Computed values of electron affinity, band gap and ionisation energy for films that contain tellurium

Calculated values of electron affinity, band gap and ionisation energy are given below for 8 films that contain tellurium. All were obtained with SCAN using VASP 6.6.1. All crystal structures had first been relaxed with PBE before the values were calculated.

| crystal | crystal structure | film | electron affinity (eV) | band gap (eV) | ionisation energy (eV) |
|---|---|---|---|---|---|
| Zn2Cd3TeSe4(010) | Cm | 8.6 Å | 4.111 | 1.790 | 5.9 |
| CdTe(10-10) | – | 12 Å, Te at the surface | 4.103 | 1.425 | 5.5 |
| Li4Cu2Te3(111) | – | 11 Å, Cu at the surface | 4.023 | 1.115 | 5.1 |
| KInTe2(101) | I4/mcm | 11.3 Å | 3.505 | 1.516 | 5.0 |
| GeSnTeS(11-20) | R3m | 8.3 Å | 3.983 | 1.005 | 5.0 |
| Sc2GeTe4(100) | I-4m2 | 8.9 Å | 4.198 | 0.657 | 4.9 |
| Li4In2Te3(111) | – | 11 Å, In at the surface | 2.755 | 1.951 | 4.7 |
| Na2Li4Te3(111) | – | 11 Å, Na at the surface | 0.836 | 2.052 | 2.9 |

Of all entries, the band gap is largest for Na2Li4Te3(111) (2.052 eV) and smallest for Sc2GeTe4(100) (0.657 eV). Where the electron affinity is larger, the band gap is, as a rule, smaller.

This tendency is not followed by Zn2Cd3TeSe4(010) and GeSnTeS(11-20). Although Zn2Cd3TeSe4(010) has the larger electron affinity (4.111 eV against 3.983 eV), its band gap is larger (1.790 eV against 1.005 eV). The 3 crystals that contain lithium have a mean band gap of 1.706 eV, the others one of 1.279 eV.